# Films with (110) faces: work function and mean nearest-neighbour distance

For 11 films with (110) faces, we collect here the work function and mean nearest-neighbour distance as obtained from PBEsol calculations carried out in GPAW 26.7.0.

| crystal | crystal structure | film | work function (eV) | mean nearest-neighbour distance (Å) |
|---|---|---|---|---|
| MgAu(110) | CsCl type | 11.5 Å | 4.177 | 2.7943 |
| LiInAgPd(110) | F-43m | 6.8 Å | 4.255 | 2.7032 |
| TiVGe4(110) | F222 | 6.4 Å | 4.431 | 2.4987 |
| W(110) | bcc | 17.9 Å | 4.926 | 2.6979 |
| Li2GaPt(110) | F-43m | 8.5 Å | 3.904 | 2.5460 |
| Co4PdIr(110) | – | 7 Å, Ir at the surface | 5.127 | 2.4183 |
| PbTe(110) | rock salt | 6.9 Å | 4.480 | 3.1338 |
| Ni2Cu5Au3(110) | – | 10 Å, Ni at the surface | 4.830 | 2.5291 |
| IrRu(110) | P4/mmm | 7.6 Å | 5.350 | 2.5768 |
| PtRh(110) | P4/mmm | 5.8 Å | 5.455 | 2.6755 |
| ZrAu2(110) | I4/mmm | 12.5 Å | 4.448 | 2.8725 |

Of all entries, PbTe(110) shows the largest mean nearest-neighbour distance and Co4PdIr(110) the smallest. There is no evident connection here between the mean nearest-neighbour distance and the work function. A similar mean nearest-neighbour distance does not guarantee a similar work function. For LiInAgPd(110) and PtRh(110), the mean nearest-neighbour distances are 2.7032 Å and 2.6755 Å, while the work functions are 4.255 eV and 5.455 eV.